The following table gives calculated band gaps for 9 crystals of space group P-1. The calculations used HSE06+D3(BJ) and were carried out with VASP 6.6.1. Structural relaxation was carried out separately, with rVV10, before the properties were computed. Mean atomic masses are included for reference. They follow from the formula of each crystal.

```
crystal       mean atomic mass (u)  band gap (eV)
H12C20S                          9          1.257
H12C22SN2O2                      9          1.568
Te4H6C13                        29          1.852
H6Se4C13                        21          2.182
H11C23S2O2F5                    11          2.217
H9C11O                           7          3.062
AsH5C4SO4                       15          3.928
PH5C4SO4                        12          4.005
H5C4SNO4                        11          4.748
```

The values of the band gap and of the mean atomic mass appear unrelated across these crystals. H6Se4C13 and H11C23S2O2F5 have nearly the same band gap (2.182 eV and 2.217 eV) but clearly different values of the mean atomic mass (21 u and 11 u).

Values of the band gap lie between 1.257 eV, for H12C20S, and 4.748 eV, for H5C4SNO4. Averaged over the 6 crystals that contain oxygen, the band gap is 3.255 eV, while the remaining crystals average 1.764 eV.